Crystals that contain platinum compared by volume per atom and density

Using UPET, the volume per atom and density of 15 crystals that contain platinum were calculated with PET-OMat-S. The results are set out in the table below. The column for mean atomic mass is included for comparison. It is fixed by the formula rather than obtained from the calculations.

| crystal | structure | mean atomic mass (u) | volume per atom (Å³) | density (g/cm³) |
|---|---|---|---|---|
| Na4CrPtF12 | R-3m | 31.5 | 13.959 | 3.7 |
| Ti4Ni3PtSi4 | P-43m | 56.2 | 15.137 | 6.2 |
| NiPtSi3 | P3m1 | 67.6 | 14.748 | 7.6 |
| CaPt4O8 | R-3m | 73.0 | 15.018 | 8.1 |
| Fe4CoNiPt2 | Amm2 | 91.4 | 11.588 | 13.1 |
| Cu3Pt | R-3m | 96.4 | 13.015 | 12.3 |
| Cu3Pt | Pmmm | 96.4 | 12.887 | 12.4 |
| Zr2NiPt | P4/mmm | 109.1 | 17.697 | 10.2 |
| PtRh3 | Cu3Au type | 126.0 | 14.407 | 14.5 |
| ZrHfPt2Ge2 | P-4m2 | 134.2 | 19.759 | 11.3 |
| Pt2Si | antifluorite | 139.4 | 15.698 | 14.7 |
| PdPt3Mo2 | Pmm2 | 147.3 | 15.292 | 16.0 |
| Pt2Rh | CdI2 type | 164.4 | 15.098 | 18.1 |
| YPt3 | Cu3Au type | 168.5 | 17.488 | 16.0 |
| NaLaPt10 | P6/mmm | 176.1 | 18.676 | 15.7 |

Looking down the column for density, we find the highest value for Pt2Rh (18.1 g/cm³) and the lowest for Na4CrPtF12 (3.7 g/cm³). By and large, mean atomic mass and density rise together in this table, with a higher mean atomic mass usually meaning a higher density. The tendency has exceptions. One is Zr2NiPt, which has a higher mean atomic mass than Fe4CoNiPt2 (109.1 u against 91.4 u) but a density of 10.2 g/cm³, lower than the 13.1 g/cm³ of Fe4CoNiPt2. Density is the mean atomic mass divided by the volume per atom. For Zr2NiPt the mean atomic mass is larger than for Fe4CoNiPt2, but the volume per atom is 17.697 Å³ against 11.588 Å³, and this extra room is why Zr2NiPt ends up less dense. Dividing the table into the 4 crystals that contain nickel and those that do not gives mean density values of 9.3 g/cm³ and 13.0 g/cm³ respectively.